## Densities of states near the Fermi level in crystals that contain lead

For 13 crystals that contain lead I computed the densities of states near the Fermi level using LDA as implemented in SIESTA 5.4.2. The values are collected below. I used structures relaxed with r2SCAN as input for these calculations. The column with mean atomic mass is taken from the formula, not from any calculation.

```
crystal     structure  DOS within 0.2 eV of the Fermi level (states/eV per atom)  mean atomic mass (u)
Sr2NbPbO6      P4/mmm                                                       0.08                  57.1
CoCu2PbSe4      I-42m                                                       0.70                  88.6
HfFe2PbO6         R32                                                       0.62                  59.3
TaFePb2O6      P4/mmm                                                       0.31                  74.7
GaPt6Pb        P4/mmm                                                       0.51                 180.9
Zr2AlRh4Pb       R-3m                                                       0.62                 103.5
TiVPb2O6       P4/mmm                                                       0.26                  60.9
Hf2PbC       P6_3/mmc                                                       0.38                 144.0
ZnCu2PbSe4        I-4                                                       0.31                  89.4
SiGe5Pb4         Imm2                                                       0.15                 122.0
Ti3Pb        P6_3/mmc                                                       1.21                  87.7
RhPb           P6/mmm                                                       0.37                 155.1
SrAl2PbO6      P4/mmm                                                       0.59                  44.5
```

There is no clear tendency linking the density of states near the Fermi level to the mean atomic mass among these crystals. I note that ZnCu2PbSe4 and Ti3Pb share nearly the same mean atomic mass (89.4 u, 87.7 u) but differ clearly in density of states near the Fermi level (0.31 states/eV per atom, 1.21 states/eV per atom).